**Worked example: band gaps of crystals that contain oxygen**

This exercise uses 10 crystals that contain oxygen. Their band gaps come from calculations with PBEsol in Quantum ESPRESSO 7.5. The mean atomic mass needs no calculation of the crystal. The formula is enough.

| crystal | band gap (eV) | mean atomic mass (u) |
|---|---|---|
| SrAuO2 (P4/mmm) | 0.0 | 79.15 |
| ZnBe3O4 (Pm) | 3.7 | 19.55 |
| CdNi2O4 (I4_1/a) | 0.0 | 41.97 |
| Mg3Zr2O7 (I4/mmm) | 0.8 | 30.61 |
| LaTiAlPbO6 (P4_2/mmc) | 2.2 | 51.70 |
| CdSn3O4 (P3m1) | 0.5 | 66.57 |
| Mg2GeSnO4 (Cm) | 1.7 | 37.99 |
| Hf2NbWO8 (Immm) | 0.0 | 63.48 |
| Li2HfO3 (Immm) | 4.1 | 40.06 |
| GePbO4 (Pmn2_1) | 0.2 | 57.30 |

Crystals with a higher mean atomic mass mostly have a smaller band gap. CdSn3O4 has a higher mean atomic mass than CdNi2O4 (66.57 u against 41.97 u). Yet its band gap is larger: 0.5 eV against 0.0 eV.